**Band gaps of crystals that contain germanium**

For 8 crystals that contain germanium, the band gaps were obtained from r2SCAN+D3(BJ) calculations carried out with GPAW, and the results are collected in the following table. Before the calculations, the structures were relaxed with LDA. The mean atomic mass is not a result of the calculations but follows directly from the chemical formula.

```
crystal   structure  mean atomic mass (u)  band gap (eV)
Ga2GeTe         R3m                 84.92           0.00
Ge9Sn            Cm                 77.24           0.00
SiGe18Sn         Cm                 72.71           0.32
SiGe9            Cm                 68.18           0.60
CsGe3P3      Pmc2_1                 63.39           0.92
LiGe3P3      Pmc2_1                 45.39           0.97
KGe3P3       Pmc2_1                 49.99           1.24
NaGe3P3      Pmc2_1                 47.69           1.25
```

In the series LiGe3P3 0.97 eV, NaGe3P3 1.25 eV, KGe3P3 1.24 eV, where a single element is replaced by the next one down its group, the band gap does not change in one direction throughout. A higher mean atomic mass is usually accompanied by a smaller band gap in this table. An exception is KGe3P3 compared with LiGe3P3. Its mean atomic mass is higher: 49.99 u versus 45.39 u. Its band gap is larger: 1.24 eV versus 0.97 eV. Splitting the table into the 4 crystals that contain phosphorus and the remainder gives mean band gaps of 1.09 eV and 0.23 eV, respectively.